Density of states near the Fermi level and Fermi velocity across crystals of two elements

Below are density of states near the Fermi level and Fermi velocity of 7 crystals of two elements, calculated with HISS+SOC using the unnamed code.

| crystal | DOS within 0.2 eV of the Fermi level (states/eV per atom) | mean Fermi velocity (×10⁵ m/s) |
|---|---|---|
| AuSn (NiAs type) | 0.289 | 12.71 |
| V3Mo (P4/mmm) | 0.875 | 5.71 |
| AlRu (CsCl type) | 0.565 | 6.90 |
| AuPb (NiAs type) | 0.310 | 11.65 |
| AuSi (NiAs type) | 0.286 | 10.37 |
| V3W (P4/mmm) | 0.845 | 5.54 |
| NbV3 (P4/mmm) | 1.317 | 4.50 |

The density of states near the Fermi level ranges from 0.286 states/eV per atom for AuSi to 1.317 states/eV per atom for NbV3. A higher density of states near the Fermi level usually goes with a lower Fermi velocity.

One exception is AuSn. Its density of states near the Fermi level is higher than that of AuSi (0.289 states/eV per atom vs 0.286 states/eV per atom), but its Fermi velocity is higher (12.71 ×10⁵ m/s vs 10.37 ×10⁵ m/s). Split the table: the 3 crystals that contain vanadium average 1.012 states/eV per atom in density of states near the Fermi level, the others 0.362 states/eV per atom.